We calculated the mean nearest-neighbour distance and net spin moment per atom for 15 films that contain iron with PBEsol in VASP. The results are given in the table.

| crystal | crystal structure | film | mean nearest-neighbour distance (Å) | net moment per atom (μB) |
|---|---|---|---|---|
| CaMnFeAs2(100) | I-4m2 | 3.8 Å | 2.442 | 0.98 |
| Fe5Co(010) | Cmmm | 6.0 Å | 2.413 | 2.49 |
| FeCoNi2(110) | Pmmm | 8.0 Å | 2.406 | 1.43 |
| NbFeO4(100) | Cmmm | 6.5 Å | 1.868 | 0.73 |
| CrFeAs2(010) | Pmc2_1 | 12.1 Å | 2.323 | 0.68 |
| CeFeSi(100) | P4/nmm | 10.0 Å | 2.415 | 0.00 |
| MnFeCo(100) | I4mm | 5.6 Å | 2.370 | 2.31 |
| CsFe2As2(101) | I4/mmm | 7.2 Å | 2.545 | 0.63 |
| Fe4Co(001) | I4/mmm | 21.1 Å | 2.412 | 2.35 |
| FeCoPd(0001) | – | 12 Å, Pd at the surface | 2.452 | 1.51 |
| FeCoPt(11-20) | P3m1 | 6.6 Å | 2.396 | 1.67 |
| Fe2Au(111) | – | 7 Å, Fe at the surface | 2.687 | 2.00 |
| FeCoPt2(110) | Pmmm | 4.3 Å | 2.522 | 1.50 |
| FeTe(11-20) | NiAs type | 6.0 Å | 2.509 | 0.88 |
| FeCo2Se4(001) | C2/m | 5.3 Å | 2.234 | 0.54 |

In this set, the mean nearest-neighbour distance ranged from 1.868 Å for NbFeO4(100) to 2.687 Å for Fe2Au(111). Sorting the crystals by net spin moment per atom left their mean nearest-neighbour distance values in no recognisable order.